**Worked example: mean nearest-neighbour distance and net spin moment per atom for crystals of space group P4/mmm**

The mean nearest-neighbour distance and net spin moment per atom of 6 crystals of space group P4/mmm are given below. These values come from calculations with WC in SIESTA 5.4.2.

```
crystal	mean nearest-neighbour distance (Å)	net moment per atom (μB)
CoPd	2.6170	1.124
NiCu2Ru	2.5048	0.389
Fe3NiPt2	2.5026	1.705
NiCu	2.4671	0.244
Mn2Fe3Ni	2.4122	1.585
Ba2NbFeO6	2.1435	0.415
```

The largest net spin moment per atom in the table belongs to Fe3NiPt2, at 1.705 μB. The smallest belongs to NiCu, at 0.244 μB. Now we compare the mean nearest-neighbour distance with the net spin moment per atom. In this table, no clear relation between them can be seen.

The mean net spin moment per atom depends on the group. It is 1.235 μB for the 3 crystals that contain iron. It is 0.586 μB for those that do not. The mean nearest-neighbour distance hardly separates NiCu2Ru from Fe3NiPt2: 2.5048 Å against 2.5026 Å. The net spin moment per atom separates them clearly: 0.389 μB against 1.705 μB.